Below are the calculated maximum zone-centre phonon frequency without LO shift and mean nearest-neighbour distance of 15 crystals that contain oxygen. The calculations used MACE-MPA-0 as implemented in MACE 0.3.16.

| crystal | max. phonon at Γ, no LO shift (cm⁻¹) | mean nearest-neighbour distance (Å) |
|---|---|---|
| BaCa2PbO (P4/mmm) | 229.8 | 2.76 |
| Ca2LaNbO6 (P4/mmm) | 733.4 | 2.25 |
| Ba2SrSn3O9 (Cmmm) | 694.6 | 2.24 |
| Hf2NbO6 (P-3m1) | 595.0 | 2.19 |
| Sr3Fe2CuO6 (P4/mmm) | 421.6 | 2.17 |
| Ca2TiRuO6 (I4/m) | 760.3 | 2.06 |
| CaTaNb2O6 (Amm2) | 701.9 | 2.06 |
| BaAl2SnO6 (R32) | 721.9 | 2.02 |
| Lu2ScAlO6 (I4/m) | 797.9 | 1.98 |
| Li2SnO3 (Cmc2_1) | 627.0 | 1.96 |
| LaTi2AlO6 (Pmn2_1) | 605.8 | 1.95 |
| ZnAl2O4 (Pnma) | 737.8 | 1.87 |
| Hf2Si2SO7 (Cm) | 962.0 | 1.75 |
| BeO (wurtzite) | 852.6 | 1.66 |
| SiCO4 (C222_1) | 1184.5 | 1.43 |

As a rule, though not without exceptions, the maximum zone-centre phonon frequency without LO shift is lower for crystals whose mean nearest-neighbour distance is larger. The comparison of Ca2LaNbO6 with LaTi2AlO6 runs against the tendency: the mean nearest-neighbour distance of Ca2LaNbO6 is larger (2.25 Å against 1.95 Å), whereas its maximum zone-centre phonon frequency without LO shift is higher (733.4 cm⁻¹ against 605.8 cm⁻¹). The same kind of deviation appears for Ca2TiRuO6 and Li2SnO3. With 2.06 Å, Ca2TiRuO6 has the larger mean nearest-neighbour distance of the two (against 1.96 Å for Li2SnO3), and yet its maximum zone-centre phonon frequency without LO shift of 760.3 cm⁻¹ is higher than the value of 627.0 cm⁻¹ for Li2SnO3. The mean nearest-neighbour distance ranges from 1.43 Å for SiCO4 to 2.76 Å for BaCa2PbO.

Calculations of this kind do not show whether all of these crystals can be made, and some of them exist only on paper.